The following data cover 7 films with (11-20) faces. For each, the table gives the work function and density of states near the Fermi level, calculated with PBE in VASP. The crystal structures were relaxed beforehand with PBEsol, a different method from the one used for the values here.

```
crystal	crystal structure	film	work function (eV)	DOS within 0.2 eV of the Fermi level (states/eV per atom)
Si3Ge2C(11-20)	P3m1	7.3 Å	4.638	0.23
BaSi2(11-20)	–	10 Å, Ba at the surface	3.029	0.32
Ge3C(11-20)	R3m	5.4 Å	4.601	0.44
TiNiSi4(11-20)	R-3m	7.3 Å	4.532	0.47
Al5As3N2(11-20)	–	9 Å, N at the surface	5.783	0.52
Al2NiAg(11-20)	R-3m	8.4 Å	4.280	0.52
LiNiSO(11-20)	P3m1	7.5 Å	3.493	0.56
```

For these crystals the density of states near the Fermi level and the work function appear unrelated, at least in any way that is clear from the table.